Ionisation energy and band gap across films that contain magnesium

This table lists 6 films that contain magnesium. For each one it gives the ionisation energy and band gap. All values were calculated with AM05 in SIESTA 5.4.2. We didn't relax the structures in this step. They'd been relaxed with PBE before.

```json
[
  {"crystal": "MgZnO2(100)", "crystal structure": "C2/m", "film": "12.9 Å", "ionisation energy (eV)": 4.95, "band gap (eV)": 2.301},
  {"crystal": "MgO(110)", "crystal structure": "zinc blende", "film": "8.2 Å", "ionisation energy (eV)": 5.13, "band gap (eV)": 2.798},
  {"crystal": "Mg5TeSe3S(100)", "crystal structure": "Imm2", "film": "4.3 Å", "ionisation energy (eV)": 5.58, "band gap (eV)": 2.801},
  {"crystal": "Mg4CdSe5(11-20)", "crystal structure": "R3m", "film": "6.4 Å", "ionisation energy (eV)": 5.70, "band gap (eV)": 2.418},
  {"crystal": "MgCdSe2(11-20)", "crystal structure": "P3m1", "film": "4.3 Å", "ionisation energy (eV)": 6.19, "band gap (eV)": 2.846},
  {"crystal": "CsMgCl3(11-20)", "crystal structure": "P6_3/mmc", "film": "11.2 Å", "ionisation energy (eV)": 6.55, "band gap (eV)": 5.030}
]
```

Put the ionisation energy next to the band gap. Mostly, when one goes up, so does the other. But look at Mg4CdSe5(11-20) and MgO(110). Mg4CdSe5(11-20) has the higher ionisation energy, 5.70 eV against 5.13 eV. Yet its band gap is smaller: 2.418 eV against 2.798 eV. For the band gap, the two ends are CsMgCl3(11-20) at 5.030 eV and MgZnO2(100) at 2.301 eV.